# Computed surface energy, minimum direct gap, ionisation energy and mean nearest-neighbour distance across films that contain sulfur

For 9 films that contain sulfur, the surface energy, minimum direct gap, ionisation energy and mean nearest-neighbour distance shown below come from calculations with PBEsol, run in VASP.

<table>
<tr><th>crystal</th><th>crystal structure</th><th>film</th><th>surface energy (J/m²)</th><th>minimum direct gap (eV)</th><th>ionisation energy (eV)</th><th>mean nearest-neighbour distance (Å)</th></tr>
<tr><td>Mg5SeS4(11-20)</td><td>R3m</td><td>8.1 Å</td><td>0.59</td><td>3.006</td><td>6.286</td><td>2.400</td></tr>
<tr><td>MgZn3Cd2S6(10-10)</td><td>P31m</td><td>5.9 Å</td><td>0.43</td><td>2.548</td><td>6.212</td><td>2.314</td></tr>
<tr><td>MgZn2HgS4(11-20)</td><td>P3m1</td><td>3.9 Å</td><td>0.34</td><td>2.447</td><td>6.184</td><td>2.303</td></tr>
<tr><td>Li2GePbS4(100)</td><td>I-42m</td><td>9.7 Å</td><td>0.43</td><td>2.058</td><td>6.168</td><td>2.361</td></tr>
<tr><td>Zn5Se4S(100)</td><td>I-4m2</td><td>4.0 Å</td><td>0.35</td><td>2.425</td><td>5.770</td><td>2.331</td></tr>
<tr><td>Mg4TeS3(11-20)</td><td>P3m1</td><td>8.3 Å</td><td>0.43</td><td>2.491</td><td>5.747</td><td>2.432</td></tr>
<tr><td>LiYS2(11-20)</td><td>R-3m</td><td>3.9 Å</td><td>0.78</td><td>3.043</td><td>5.672</td><td>2.413</td></tr>
<tr><td>Ag2S(100)</td><td>Cmcm</td><td>4.6 Å</td><td>0.32</td><td>2.176</td><td>5.596</td><td>2.355</td></tr>
<tr><td>LaCuSO(100)</td><td>P4/nmm</td><td>5.9 Å</td><td>0.92</td><td>1.325</td><td>3.648</td><td>2.249</td></tr>
</table>

Looking at surface energy alone, LaCuSO(100) leads with 0.92 J/m², and Ag2S(100) trails with 0.32 J/m². Whatever connection there may be between surface energy and minimum direct gap, it does not show up in these numbers. Among the 3 crystals that contain zinc, the mean surface energy is 0.37 J/m². For all the others it is 0.58 J/m².